Here we turn to 12 crystals of two elements, whose Fermi velocity and density were calculated with PBEsol. All calculations were made in GPAW, and the table below sets out the results.

| crystal | mean Fermi velocity (×10⁵ m/s) | density (g/cm³) |
|---|---|---|
| Ge2Sn (I4/mmm) | 12.19 | 7.036 |
| CuAu (CsCl type) | 12.43 | 15.034 |
| CuW (CsCl type) | 3.99 | 15.169 |
| Ge2Sn (P6/mmm) | 13.01 | 6.987 |
| CrP (P6_3/mmc) | 2.05 | 4.560 |
| ZnCo (CsCl type) | 2.11 | 9.060 |
| MnAl2 (fluorite) | 4.41 | 3.608 |
| InSb (Immm) | 12.29 | 7.437 |
| WMo3 (Cmmm) | 7.21 | 12.694 |
| PdBi (rock salt) | 10.69 | 11.726 |
| VN (NiAs type) | 2.72 | 6.350 |
| CdCu (Amm2) | 12.21 | 8.805 |

If one sorts the table by density, the Fermi velocity shows no clear pattern along the list.